### Calculated maximum atomic spin moments of crystals of the NiAs type

The table lists the maximum atomic spin moments of 7 crystals of the NiAs type, calculated with r2SCAN in VASP 6.6.1. Relaxation of the structures was done first, with PBEsol. The mean atomic mass is not a calculated result. It follows from the formula.

```
crystal,mean atomic mass (u),max. spin moment of an atom (μB)
MnN,34.5,2.63
MnP,43.0,2.43
MnAs,64.9,3.26
CoRh,80.9,2.11
MnSb,88.3,3.47
MnTe,91.3,4.13
MnBi,132.0,3.77
```

Mean atomic mass and maximum atomic spin moment tend to rise together in this table. The tendency fails for CoRh and MnN. Although CoRh has the higher mean atomic mass (80.9 u against 34.5 u), its maximum atomic spin moment is smaller (2.11 μB against 2.63 μB). Of all entries, MnTe has the largest maximum atomic spin moment, at 4.13 μB, and CoRh the smallest, at 2.11 μB. Replacing one element by the next one down its group does not change the maximum atomic spin moment in one direction: MnN 2.63 μB, MnP 2.43 μB, MnAs 3.26 μB, MnSb 3.47 μB, MnBi 3.77 μB.